Listed here are band gap and formation energy for 7 crystals that contain indium. The values were obtained from calculations with PBEsol in ABINIT 10.8.3. Unlike the other columns, the mean atomic mass follows from the formula alone.

```
crystal,structure,band gap (eV),mean atomic mass (u),formation energy (eV/atom)
In5Sb3P2,Imm2,0.00,100,-0.095
In5SbP4,I-4,0.31,82,-0.164
AlIn3As2P2,R3m,0.41,73,-0.259
GaInP2,Aem2,1.04,62,-0.291
In2BP3,I-4m2,0.19,56,0.055
Al2InP2N,Imm2,0.85,41,-0.533
ScAl3GaInN6,Cm,2.25,33,-1.113
```

In2BP3 shows the highest formation energy of the table and ScAl3GaInN6 the lowest. Where the formation energy is higher, the band gap is usually smaller.

Not all crystals follow this pattern. For GaInP2, the formation energy is -0.291 eV/atom and thus higher than the -0.533 eV/atom of Al2InP2N, while the band gap of GaInP2 (1.04 eV) is larger than that of Al2InP2N (0.85 eV). A mean formation energy of -0.635 eV/atom is found for the 3 crystals that contain aluminium. For the others, the mean is -0.124 eV/atom.